Results for films with (010) faces: mean nearest-neighbour distance, surface energy, density of states near the Fermi level and work function

This table collects our PBE results for the mean nearest-neighbour distance, surface energy, density of states near the Fermi level and work function of 19 films with (010) faces. We run all calculations in VASP.

<table>
<tr><th>crystal</th><th>crystal structure</th><th>film</th><th>mean nearest-neighbour distance (Å)</th><th>surface energy (J/m²)</th><th>DOS within 0.2 eV of the Fermi level (states/eV per atom)</th><th>work function (eV)</th></tr>
<tr><td>TiTa3(010)</td><td>Cmmm</td><td>9.3 Å</td><td>2.7625</td><td>2.2</td><td>1.77</td><td>4.67</td></tr>
<tr><td>ZrTaMo(010)</td><td>Cmmm</td><td>20.8 Å</td><td>2.7045</td><td>1.8</td><td>1.27</td><td>4.20</td></tr>
<tr><td>TaW(010)</td><td>Imma</td><td>4.6 Å</td><td>2.6498</td><td>2.8</td><td>1.22</td><td>4.53</td></tr>
<tr><td>TiTaSi4(010)</td><td>Amm2</td><td>3.6 Å</td><td>2.4736</td><td>2.0</td><td>0.99</td><td>4.67</td></tr>
<tr><td>NbW(010)</td><td>Cmme</td><td>9.1 Å</td><td>2.7448</td><td>2.7</td><td>0.93</td><td>4.60</td></tr>
<tr><td>W3Mo(010)</td><td>Immm</td><td>9.0 Å</td><td>2.6885</td><td>3.1</td><td>0.72</td><td>4.74</td></tr>
<tr><td>HfTiSi2(010)</td><td>Pmc2_1</td><td>15.4 Å</td><td>2.5222</td><td>2.4</td><td>0.63</td><td>3.93</td></tr>
<tr><td>TiNbSi2(010)</td><td>Immm</td><td>9.1 Å</td><td>2.5890</td><td>1.3</td><td>0.62</td><td>3.81</td></tr>
<tr><td>CoNiAs2(010)</td><td>Pnnm</td><td>12.5 Å</td><td>2.3495</td><td>0.8</td><td>0.61</td><td>4.87</td></tr>
<tr><td>Al2CoCu(010)</td><td>Pmc2_1</td><td>10.2 Å</td><td>2.4481</td><td>1.6</td><td>0.60</td><td>4.38</td></tr>
<tr><td>TaWN2(010)</td><td>Pmc2_1</td><td>5.8 Å</td><td>2.1236</td><td>2.5</td><td>0.59</td><td>4.39</td></tr>
<tr><td>HfPtSi2(010)</td><td>Pmc2_1</td><td>13.6 Å</td><td>2.5428</td><td>2.4</td><td>0.57</td><td>3.45</td></tr>
<tr><td>TaNbAsP(010)</td><td>Imm2</td><td>10.3 Å</td><td>2.5338</td><td>2.5</td><td>0.56</td><td>4.60</td></tr>
<tr><td>TaNbSi2(010)</td><td>Amm2</td><td>6.5 Å</td><td>2.5845</td><td>2.1</td><td>0.53</td><td>4.00</td></tr>
<tr><td>ZrHfN2(010)</td><td>C2/m</td><td>6.5 Å</td><td>2.1550</td><td>2.7</td><td>0.47</td><td>3.27</td></tr>
<tr><td>Nb3CN2(010)</td><td>Immm</td><td>8.9 Å</td><td>2.1598</td><td>1.3</td><td>0.47</td><td>3.29</td></tr>
<tr><td>ZrHfTiN3(010)</td><td>Imm2</td><td>9.0 Å</td><td>2.1453</td><td>1.4</td><td>0.47</td><td>2.33</td></tr>
<tr><td>TaW2CN2(010)</td><td>Amm2</td><td>8.8 Å</td><td>2.1363</td><td>2.4</td><td>0.42</td><td>4.62</td></tr>
<tr><td>NiPdGe(010)</td><td>Amm2</td><td>22.2 Å</td><td>2.4110</td><td>1.5</td><td>0.34</td><td>4.63</td></tr>
</table>

In most cases, a larger mean nearest-neighbour distance goes with a higher density of states near the Fermi level. NiPdGe(010) and TaWN2(010) go against this tendency. The mean nearest-neighbour distance of NiPdGe(010) is larger (2.4110 Å against 2.1236 Å), yet its density of states near the Fermi level is lower (0.34 states/eV per atom against 0.59 states/eV per atom). NiPdGe(010) gives the lowest density of states near the Fermi level we find in this table, 0.34 states/eV per atom, while TiTa3(010) gives the highest density of states near the Fermi level, 1.77 states/eV per atom.